I ran PBE calculations in GPAW for 15 crystals of three elements. The table gives the resulting effective electron mass and minimum direct gap for each of them. All calculations start from structures relaxed with another method, rev-vdW-DF2.

| crystal | electron mass (mₑ) | minimum direct gap (eV) |
|---|---|---|
| CdPbCl4 (P2/m) | 0.72 | 3.6 |
| LiBiO2 (P4mm) | 0.62 | 1.7 |
| LiPO2 (P4mm) | 0.57 | 1.5 |
| LiAsO2 (P4mm) | 0.53 | 1.7 |
| CdGe2Cl6 (P-3m1) | 0.49 | 2.8 |
| WMoTe4 (P-6m2) | 0.46 | 0.9 |
| Ge2NCl (Pmn2_1) | 0.44 | 1.0 |
| MgGeO2 (Cmc2_1) | 0.41 | 2.4 |
| ZnGeO2 (Cmc2_1) | 0.35 | 2.1 |
| Ga2PI (R3m) | 0.31 | 1.0 |
| Ge2BrN (Pmn2_1) | 0.30 | 1.0 |
| Ge2NF (Pmn2_1) | 0.27 | 0.8 |
| As2TeO2 (R3m) | 0.24 | 0.6 |
| Ge3SnSe4 (Pm) | 0.22 | 0.8 |
| Sn4Se3S (Pm) | 0.18 | 0.7 |

I see a tendency for minimum direct gap and effective electron mass to go up together, with some exceptions. Compare MgGeO2 with LiPO2: with minimum direct gap values of 2.4 eV and 1.5 eV, the minimum direct gap of MgGeO2 is larger. Its effective electron mass, however, is smaller, at 0.41 mₑ against 0.57 mₑ. The 3 crystals that contain lithium have a mean effective electron mass of 0.57 mₑ. For the others the mean is 0.37 mₑ.